**Volume per atom, Poisson's ratio, transverse speed of sound and longitudinal speed of sound of crystals of space group Amm2**

This table gathers calculated volume per atom, Poisson's ratio, transverse speed of sound and longitudinal speed of sound for 10 crystals of space group Amm2. The calculations were done in UPET with PET-OMAD-S.

```
crystal       volume per atom (Å³)  Poisson's ratio  transverse speed of sound (km/s)  longitudinal speed of sound (km/s)
Ba2GeSn5                    29.738             0.28                               1.6                                 2.9
Sr3Ca3Zn2Au2                29.495             0.31                               1.6                                 3.1
La2ZnSi                     25.512             0.25                               2.4                                 4.1
AlIn3Sb2P2                  28.298             0.31                               2.2                                 4.2
Ti2Pd3WGe3                  15.110             0.34                               2.5                                 5.1
TiTaAl4                     15.643             0.25                               3.5                                 6.1
Zr3HfSi8                    16.199             0.21                               4.0                                 6.6
VW2CN2                       9.646             0.27                               3.8                                 6.8
VWSi3Ge                     13.373             0.19                               4.2                                 6.9
Zr2TiMoSi8                  15.008             0.25                               4.1                                 7.1
```

- Ba2GeSn5 has the largest volume per atom here, 29.738 Å³, while VW2CN2 has the smallest volume per atom, 9.646 Å³.
- The longitudinal speed of sound and the volume per atom mostly move in opposite directions here.
- Zr3HfSi8 and Ti2Pd3WGe3 go against this. Although Zr3HfSi8 has the higher longitudinal speed of sound of the two, 6.6 km/s against 5.1 km/s, its volume per atom is larger, 16.199 Å³ against 15.110 Å³.
- The tendency does not hold for Zr2TiMoSi8 and VW2CN2 either. The longitudinal speed of sound is higher for Zr2TiMoSi8 (7.1 km/s) than for VW2CN2 (6.8 km/s), but the volume per atom of Zr2TiMoSi8 is larger, 15.008 Å³ as opposed to 9.646 Å³.
- The mean volume per atom is 12.710 Å³ for the 3 crystals that contain tungsten and 22.842 Å³ for those that do not.